Below are 8 crystals of space group C2/c with their band gap and formation energy, as calculated using ABINIT with PBEsol.

```
crystal    band gap (eV)  formation energy (eV/atom)
LuBiO4              0.43                     -2.0292
Ga2Si2O7            3.92                     -2.4103
AlTlF4              4.38                     -2.9714
Al2Si2O7            5.13                     -2.9637
Y2ZrO5              4.26                     -3.5616
NaSi                1.12                     -0.0100
BaTiS4              1.25                     -1.3487
ScInSi2O7           3.57                     -2.7803
```

Where formation energy is higher, band gap is usually smaller. Against the tendency, Al2Si2O7 shows a higher formation energy than Y2ZrO5 (-2.9637 eV/atom vs. -3.5616 eV/atom), while its band gap is larger (5.13 eV vs. 4.26 eV).

Formation energy ranges from -3.5616 eV/atom for Y2ZrO5 up to -0.0100 eV/atom for NaSi. Splitting the table, the 5 crystals that contain oxygen average -2.7490 eV/atom in formation energy, while the remaining ones average -1.4434 eV/atom.